Computed change in volume per atom, distance to the site's neighbours and density of states near the Fermi level across antimony-doped crystals

Here we look at 6 antimony-doped crystals. Their change in volume per atom, distance to the site's neighbours and density of states near the Fermi level were calculated in the unnamed code with HSEsol, and the table below shows the results.

| crystal | crystal structure | defect | change in volume (%) | mean distance to neighbours (Å) | DOS within 0.4 eV of the Fermi level (states/eV per atom) |
|---|---|---|---|---|---|
| CoPtO2 | R-3m | Sb-doped, cell of 28 atoms | 5.141 | 1.975 | 0.3 |
| WSi2 | I4/mmm | Sb-doped, cell of 48 atoms | 2.357 | 2.744 | 0.2 |
| Ti5Sn3 | P6_3/mcm | Sb-doped, cell of 32 atoms | -0.106 | 2.875 | 0.5 |
| InP | rock salt | Sb-doped, cell of 32 atoms | 2.180 | 2.881 | 0.4 |
| Hf5Si3 | P6_3/mcm | Sb-doped, cell of 32 atoms | 1.429 | 2.942 | 0.4 |
| Zr5Si3 | P6_3/mcm | Sb-doped, cell of 48 atoms | 0.871 | 2.970 | 0.4 |

Of all the crystals here, Sb-doped Zr5Si3 has the largest distance to the site's neighbours (2.970 Å), while Sb-doped CoPtO2 has the smallest (1.975 Å). If you plot the change in volume per atom against the distance to the site's neighbours, most points follow a falling trend, so a larger distance to the site's neighbours usually means a smaller change in volume per atom. You can see an exception in Sb-doped Hf5Si3 and Sb-doped Ti5Sn3: Sb-doped Hf5Si3 has the larger distance to the site's neighbours of the two, 2.942 Å compared with 2.875 Å, and still its change in volume per atom (1.429 %) is larger than that of Sb-doped Ti5Sn3 (-0.106 %). Although the distance to the site's neighbours of Sb-doped Ti5Sn3 (2.875 Å) is close to that of Sb-doped InP (2.881 Å), the change in volume per atom is -0.106 % for Sb-doped Ti5Sn3 and 2.180 % for Sb-doped InP.